Films that contain nickel, calculated mean nearest-neighbour distance and density of states near the Fermi level

For 11 films that contain nickel, the mean nearest-neighbour distance and density of states near the Fermi level were calculated with PBEsol in VASP and are given in the table.

```
crystal           crystal structure                     film  mean nearest-neighbour distance (Å)  DOS within 0.2 eV of the Fermi level (states/eV per atom)
Hf2NiCu(010)                   Amm2                    8.1 Å                               2.5584                                                      0.984
Al2Ni(100)                        –   8 Å, Al at the surface                               2.4863                                                      0.320
AlNi2Pt(110)                      –   8 Å, Pt at the surface                               2.4540                                                      0.776
Al2NiCuPt(11-20)               P3m1                    6.1 Å                               2.4313                                                      0.454
CoNi2(100)                     C2/m                   18.0 Å                               2.4215                                                      1.313
Al3NiCu(11-20)                 P3m1                    8.1 Å                               2.4029                                                      0.327
AlCoNi(11-20)                  P3m1                    6.5 Å                               2.3666                                                      1.107
Fe3Ni2(010)                    Fmmm                    3.8 Å                               2.3644                                                      1.147
AlNi2Pt2Si3(010)                  –  11 Å, Al at the surface                               2.3441                                                      0.439
CoNiIrSi6(100)                 I4mm                    3.8 Å                               2.3002                                                      0.424
NiS(11-20)                      R3m                   18.8 Å                               2.1992                                                      0.446
```

Of all entries, CoNi2(100) has the highest density of states near the Fermi level, at 1.313 states/eV per atom, and Al2Ni(100) the lowest, at 0.320 states/eV per atom. In this table, mean nearest-neighbour distance and density of states near the Fermi level show no clear relation.